Crystals of 5 elements: calculated bulk modulus and Young's modulus

For each of the 11 crystals of 5 elements below, the bulk modulus and Young's modulus were calculated with PET-OMAD-S, using UPET 0.3.1.

```
crystal        structure  bulk modulus (GPa)  Young's modulus (GPa)
Mg2Zn3CdSe3S3       P31m               58.29                  57.43
TaNb2VAs2P2         Pmm2              171.95                 237.95
LiZnPTeSe3            P1               22.80                  27.92
Al2Ga2InAs3P2         Pm               68.04                  91.31
Sc2V2AlGaAs2        P2_1              113.35                 134.26
GaInB6P4N4            Cm              135.92                 191.72
Sc4AlGa2InN8        P2/m              180.32                 314.34
KNaY4Cu2S8          Amm2               54.62                  77.06
TaNb2VAs2P2       Pmn2_1              170.68                 237.86
ScAlCuAgS4           I-4               76.04                  48.35
Mg2ZnCdSeS3           Cm               58.45                  51.17
```

Sc4AlGa2InN8 has the highest Young's modulus in the table, at 314.34 GPa, while LiZnPTeSe3 has the lowest, at 27.92 GPa. There is a broad tendency for the Young's modulus and the bulk modulus to rise together, with some exceptions. KNaY4Cu2S8 and ScAlCuAgS4 run against this trend. The Young's modulus of KNaY4Cu2S8 is higher (77.06 GPa versus 48.35 GPa), while its bulk modulus is lower (54.62 GPa versus 76.04 GPa).

Whether each of these crystals can actually be made is not settled by such calculations. Some are known only on paper.